### Computed effective hole mass, effective electron mass and band gap of crystals that contain potassium

For 8 crystals that contain potassium, the effective hole mass, effective electron mass and band gap were computed with GPAW using GLLB-SC. The values are collected in the table below. Relaxation of the crystal structures had been carried out with r2SCAN before the present calculations. Strictly speaking, the mean atomic mass is not an outcome of the calculations but a consequence of the composition given by the formula.

| crystal | structure | hole mass (mₑ) | electron mass (mₑ) | mean atomic mass (u) | band gap (eV) |
|---|---|---|---|---|---|
| KTaO3 | Pnma | 2.048 | 1.374 | 53.61 | 4.3 |
| KBr | rock salt | 1.731 | 0.435 | 59.50 | 8.5 |
| KI | rock salt | 1.272 | 0.375 | 83.00 | 7.3 |
| KI | CsCl type | 0.926 | 0.339 | 83.00 | 6.3 |
| KYSn2O6 | Amm2 | 1.835 | 0.274 | 46.14 | 3.6 |
| KPbBr3 | cubic perovskite | 0.191 | 0.245 | 97.20 | 2.9 |
| K3Sb | Fm-3m | 0.889 | 0.221 | 59.76 | 2.8 |
| K3Bi | Fm-3m | 0.583 | 0.157 | 81.57 | 1.9 |

No crystal in the table exceeds KBr in band gap (8.5 eV), and none falls below K3Bi (1.9 eV). Where the band gap is larger, the effective electron mass is usually larger too. Counter to this trend, the band gap of KI (rock salt) (7.3 eV) is larger than that of KTaO3 (4.3 eV), and yet the effective electron mass of KI (rock salt) (0.375 mₑ) is smaller than that of KTaO3 (1.374 mₑ).